### Maximum shift of a host atom and outward shift of the neighbours for a set of manganese vacancies

We ran PBEsol calculations in VASP 6.6.1 for 8 manganese vacancies and report their maximum shift of a host atom and outward shift of the neighbours in the following table.

```
crystal     crystal structure                        defect  max. shift of a host atom (Å)  mean outward shift of neighbours (Å)
Ti2MnSnO6                  R3  Mn vacancy, cell of 39 atoms                           0.43                                 0.187
MnInO3               P6_3/mmc  Mn vacancy, cell of 29 atoms                           0.40                                 0.285
Mg3MnO4                 Pm-3m  Mn vacancy, cell of 31 atoms                           0.21                                 0.196
MnAl2O4                spinel  Mn vacancy, cell of 27 atoms                           0.18                                 0.075
Na2Mn2SbAs               P4mm  Mn vacancy, cell of 23 atoms                           0.17                                -0.035
MnS                      R-3m  Mn vacancy, cell of 27 atoms                           0.14                                 0.110
MnAlGe                 P4/nmm  Mn vacancy, cell of 23 atoms                           0.11                                -0.036
MnSe                NiAs type  Mn vacancy, cell of 35 atoms                           0.09                                 0.018
```

- In most cases, the crystal with the larger outward shift of the neighbours also has the larger maximum shift of a host atom.
- An example that does not fit is the Mn vacancy in MnInO3, whose outward shift of the neighbours (0.285 Å) is larger than that of the Mn vacancy in Ti2MnSnO6 (0.187 Å), although its maximum shift of a host atom (0.40 Å) is smaller than that of the Mn vacancy in Ti2MnSnO6 (0.43 Å).
- If we take only the 4 crystals that contain oxygen, the mean maximum shift of a host atom is 0.30 Å, compared with 0.13 Å for the remaining ones.
- Of all entries, the Mn vacancy in Ti2MnSnO6 has the largest maximum shift of a host atom (0.43 Å), while the Mn vacancy in MnSe has the smallest (0.09 Å).